Films that contain copper and their maximum atomic spin moment and work function

Below are 10 films that contain copper. We calculated their maximum atomic spin moment and work function with PBEsol, using VASP 6.6.1.

| crystal | crystal structure | film | max. spin moment of an atom (μB) | work function (eV) |
|---|---|---|---|---|
| SrMnCuAs2(100) | I-4m2 | 6.0 Å | 3.41 | 3.86 |
| MnCuAs(100) | P4/nmm | 7.1 Å | 3.20 | 4.46 |
| FeCu(11-20) | R-3m | 7.4 Å | 2.79 | 4.25 |
| CoCu2(110) | I4/mmm | 5.2 Å | 1.77 | 4.68 |
| CoCu3(001) | Cmcm | 5.3 Å | 1.74 | 4.76 |
| Co3Cu(001) | – | 8 Å, Cu at the surface | 1.67 | 5.04 |
| CoCu(10-10) | NiAs type | 4.3 Å | 1.65 | 4.83 |
| CoCu3Ag(100) | – | 7 Å, Ag at the surface | 1.54 | 4.60 |
| Ni3Cu2Au3(111) | – | 9 Å, Ni at the surface | 0.59 | 4.95 |
| Ni2Cu3Pt3(111) | – | 8 Å, Pt at the surface | 0.24 | 5.66 |

- Crystals with a larger maximum atomic spin moment tend to have a smaller work function.
- Not all crystals follow it. CoCu3(001) has a larger maximum atomic spin moment than CoCu3Ag(100), 1.74 μB versus 1.54 μB. Its work function, however, is larger: 4.76 eV versus 4.60 eV.
- The work function spans from 3.86 eV for SrMnCuAs2(100) to 5.66 eV for Ni2Cu3Pt3(111).